## Results for crystals that contain gold: density of states near the Fermi level and maximum atomic spin moment

For 8 crystals that contain gold, the following table gives the density of states near the Fermi level and maximum atomic spin moment as calculated with PBE in VASP 6.6.1. A relaxation with PBEsol provides the crystal structures used here. Unlike the other values, the mean atomic mass follows from the formula and requires no calculation.

| crystal | structure | mean atomic mass (u) | DOS within 0.2 eV of the Fermi level (states/eV per atom) | max. spin moment of an atom (μB) |
|---|---|---|---|---|
| TiAu | Pmma | 122.4 | 0.938 | 0.5 |
| AlCoAu | P3m1 | 94.3 | 0.699 | 1.0 |
| In3Co4Au | P-6m2 | 97.1 | 1.093 | 1.9 |
| CoAu2Rh | C2/m | 138.9 | 1.239 | 1.9 |
| Zn2Fe3Au | P-3m1 | 82.5 | 0.643 | 2.5 |
| Zn2Cr3Au | P-3m1 | 80.6 | 0.826 | 3.3 |
| Mn3Zn2Au | P-3m1 | 82.1 | 0.767 | 3.5 |
| Mn2CoAu | P4/mmm | 91.4 | 0.471 | 3.5 |

The 3 crystals that contain zinc have a mean maximum atomic spin moment of 3.1 μB, the others a mean of 1.8 μB. Where the maximum atomic spin moment is larger, the mean atomic mass is mostly lower. The tendency does not hold for CoAu2Rh and AlCoAu. With 1.9 μB against 1.0 μB, CoAu2Rh has the larger maximum atomic spin moment, yet its mean atomic mass is higher: 138.9 u against 94.3 u.